Elastic constant C11, elastic constant C33 and formation energy for crystals of four elements

Below are 11 crystals of four elements with their elastic constant C11, elastic constant C33 and formation energy. All values come from PET-OMat-S calculations run in UPET.

```
crystal             C11 (GPa)  C33 (GPa)  formation energy (eV/atom)
ZrHfTaN3 (P3m1)        414.77      363.5                     -1.5291
TaAlCoIr (P4mm)        337.23      324.3                     -0.5938
Al2InP2N (I-4m2)       164.29      109.7                     -0.4784
Cd3HgTe3S (P3m1)        55.39       63.3                     -0.3958
AlIn2AsP2 (I-4m2)      113.83       88.5                     -0.3355
Fe8Si6GeSn (R3)        320.81      330.4                     -0.2870
LuMgAl3In3 (P-4m2)      92.56       83.1                     -0.1126
InCuAuSb (P3m1)        100.44      117.6                     -0.1007
Y3V3Tl2C2 (P-4m2)      170.60      178.9                     -0.0997
YAg2B2C (I4/mmm)       154.05      235.0                     -0.0626
In2BAsP2 (I-4m2)       106.02      125.5                      0.0862
```

The elastic constant C11 is highest for ZrHfTaN3 and lowest for Cd3HgTe3S, with values of 414.77 GPa and 55.39 GPa. The elastic constant C33 mostly follows the elastic constant C11. A crystal whose elastic constant C11 is higher usually also has a higher elastic constant C33. Al2InP2N goes against this tendency. Its elastic constant C11 is higher than that of In2BAsP2 (164.29 GPa against 106.02 GPa), yet its elastic constant C33 is lower (109.7 GPa against 125.5 GPa). Likewise, AlIn2AsP2 has a higher elastic constant C11 than InCuAuSb (113.83 GPa against 100.44 GPa) but an elastic constant C33 that is lower (88.5 GPa against 117.6 GPa).